**Computed values of effective electron mass and effective hole mass across crystals of space group R3m**

Calculations with BLYP in SIESTA 5.4.2 were carried out for 6 crystals of space group R3m. The table gives the resulting effective electron mass and effective hole mass.

| crystal | electron mass (mₑ) | hole mass (mₑ) |
|---|---|---|
| ScTaPd2Si2 | 1.103 | 0.97 |
| Be4CdS5 | 0.620 | 0.74 |
| ScTaPd2Pb2 | 0.600 | 0.86 |
| Al4AsP3 | 0.355 | 0.34 |
| Hf4SeS7 | 0.346 | 0.56 |
| Zr4SeS7 | 0.333 | 0.56 |

Of the crystals in the table, ScTaPd2Si2 has the largest effective electron mass at 1.103 mₑ, and Zr4SeS7 the smallest at 0.333 mₑ. In general, the effective hole mass is larger where the effective electron mass is larger, with some exceptions. Not every pair follows the trend, however. Al4AsP3 has a larger effective electron mass than Zr4SeS7, with 0.355 mₑ compared with 0.333 mₑ, but its effective hole mass of 0.34 mₑ is smaller than the 0.56 mₑ of Zr4SeS7.